**Worked example: defect formation energy, maximum shift of a host atom and density of states near the Fermi level of point defects in crystals that contain silicon**

The defect formation energy, maximum shift of a host atom and density of states near the Fermi level of 12 point defects in crystals that contain silicon appear in the table that follows. They come from calculations with PBEsol, carried out in GPAW.

| crystal | crystal structure | defect | defect formation energy (eV) | max. shift of a host atom (Å) | DOS within 0.4 eV of the Fermi level (states/eV per atom) |
|---|---|---|---|---|---|
| NbWSi3Ge | Amm2 | Ge-on-W antisite, cell of 36 atoms | 3.8 | 0.108 | 0.33 |
| Ba2SiGe | Amm2 | Ba interstitial, cell of 29 atoms | 2.4 | 0.469 | 0.47 |
| NbSi2 | I4/mmm | Nb vacancy, cell of 26 atoms | 3.1 | 0.087 | 0.45 |
| HfTiSi2 | Pmc2_1 | H interstitial, cell of 33 atoms | 0.0 | 0.059 | 0.35 |
| Li2Si | R-3m | Si-on-Li antisite (11-fold site), cell of 24 atoms | 0.8 | 0.344 | 0.26 |
| Si3Ge2C | P3m1 | Cu interstitial, cell of 25 atoms | 0.8 | 0.739 | 0.18 |
| Si5C | P-6m2 | Si vacancy (site 1 of 5), cell of 35 atoms | 1.6 | 0.768 | 0.22 |
| CoNiSi4 | R-3m | Co-on-Si antisite (4-fold site), cell of 24 atoms | 1.3 | 0.062 | 0.39 |
| CoWSi4 | P4/mmm | W interstitial, cell of 25 atoms | 0.8 | 0.409 | 0.38 |
| WSi2 | I4/mmm | B interstitial, cell of 28 atoms | 3.4 | 0.248 | 0.22 |
| Si3GeC2 | C222 | C vacancy (site 2 of 3), cell of 23 atoms | 0.4 | 0.374 | 0.11 |
| Si4GeSn3 | R3m | Si-on-Ge antisite, cell of 32 atoms | 0.1 | 0.042 | 0.15 |

Knowing the maximum shift of a host atom of a crystal in this table tells us little about its defect formation energy. Looking down the maximum shift of a host atom column, the values run from 0.042 Å for the Si-on-Ge antisite in Si4GeSn3 up to 0.768 Å for the Si vacancy in Si5C. If we group together the 3 crystals that contain carbon, their maximum shifts of a host atom average 0.627 Å. The other crystals average 0.203 Å.

Defect energies here refer to neutral defects, with atoms exchanged with the pure elements.